Crystals that contain aluminium: calculated mean nearest-neighbour distance and formation energy

The mean nearest-neighbour distance and formation energy given here for 19 crystals that contain aluminium are results of PBE calculations run in VASP. Unlike the other columns, the mean atomic mass is not calculated but taken from the formula.

| crystal | mean atomic mass (u) | mean nearest-neighbour distance (Å) | formation energy (eV/atom) |
|---|---|---|---|
| AlB2N3 (R3) | 15 | 1.62 | -0.97 |
| ScAl4GaN6 (Cm) | 26 | 1.92 | -1.25 |
| AlGa2N3 (Cmc2_1) | 35 | 1.92 | -0.78 |
| Lu3ScAl2Ga2O12 (R3) | 48 | 1.97 | -2.99 |
| YAlO3 (cubic perovskite) | 33 | 2.01 | -3.20 |
| YAlPdO4 (I4mm) | 41 | 2.01 | -2.02 |
| ScAl3Ga2N6 (C2/m) | 29 | 2.05 | -0.88 |
| Al2GaP2N (P3m1) | 33 | 2.15 | -0.46 |
| Al4In4P7N (Cm) | 50 | 2.33 | -0.36 |
| Al4AsPS3 (P-6m2) | 34 | 2.43 | -0.44 |
| Al3GaIn4As2P6 (Pm) | 59 | 2.46 | -0.35 |
| AlGa3SbAs3 (R3m) | 73 | 2.52 | -0.30 |
| Al7Sb3As4 (R3m) | 61 | 2.54 | -0.31 |
| Al2Ni (I4/mmm) | 38 | 2.55 | -0.40 |
| MgMn6AlGa2As3 (P-6m2) | 57 | 2.56 | -0.19 |
| Zn3AlPt3Ge (Amm2) | 110 | 2.61 | -0.39 |
| TiAl4Mo (Amm2) | 42 | 2.68 | -0.30 |
| MgAl4 (I4/mmm) | 26 | 2.87 | 0.01 |
| Al3In (Pmmm) | 49 | 2.88 | 0.12 |

The formation energy ranges from -3.20 eV/atom for YAlO3 to 0.12 eV/atom for Al3In. The mean nearest-neighbour distance and the formation energy tend to rise together across the table. YAlO3 and AlB2N3 are one exception to this tendency: YAlO3 has the larger mean nearest-neighbour distance (2.01 Å against 1.62 Å), yet its formation energy is lower (-3.20 eV/atom against -0.97 eV/atom).